## The minimum direct gap and electron affinity of films that contain aluminium

For 10 films that contain aluminium we list here the minimum direct gap and electron affinity, which were obtained from calculations with PBEsol, carried out in VASP 6.6.1.

<table>
<tr><th>crystal</th><th>crystal structure</th><th>film</th><th>minimum direct gap (eV)</th><th>electron affinity (eV)</th></tr>
<tr><td>AlGaAsN(11-20)</td><td>P3m1</td><td>3.5 Å</td><td>2.182</td><td>3.21</td></tr>
<tr><td>AlAuAsBr(010)</td><td>Cc</td><td>22.8 Å</td><td>1.587</td><td>3.61</td></tr>
<tr><td>AlIn2AsP2(11-20)</td><td>P3m1</td><td>4.1 Å</td><td>1.956</td><td>3.71</td></tr>
<tr><td>Al3In2AsP4(100)</td><td>Imm2</td><td>4.0 Å</td><td>1.996</td><td>3.74</td></tr>
<tr><td>AlAs(10-10)</td><td>wurtzite</td><td>17.4 Å</td><td>1.591</td><td>3.88</td></tr>
<tr><td>Al2BAs2P(010)</td><td>–</td><td>11 Å, P at the surface</td><td>0.744</td><td>4.11</td></tr>
<tr><td>Al2BAs3(010)</td><td>–</td><td>11 Å, As at the surface</td><td>0.728</td><td>4.11</td></tr>
<tr><td>AlGaIn3As5(11-20)</td><td>R3m</td><td>6.3 Å</td><td>0.605</td><td>4.70</td></tr>
<tr><td>AlIn3N4(11-20)</td><td>P3m1</td><td>5.1 Å</td><td>0.452</td><td>4.73</td></tr>
<tr><td>GaAlAs2(100)</td><td>Pmn2_1</td><td>6.0 Å</td><td>0.246</td><td>4.99</td></tr>
</table>

The largest electron affinity in the table belongs to GaAlAs2(100) and the smallest to AlGaAsN(11-20), the two values being 4.99 eV and 3.21 eV. A tendency can be seen between the two properties, in that a larger minimum direct gap usually comes with a smaller electron affinity. Compare Al3In2AsP4(100) and AlAuAsBr(010). Although the minimum direct gap of Al3In2AsP4(100) is larger (1.996 eV against 1.587 eV), its electron affinity (3.74 eV) is larger than the 3.61 eV of AlAuAsBr(010).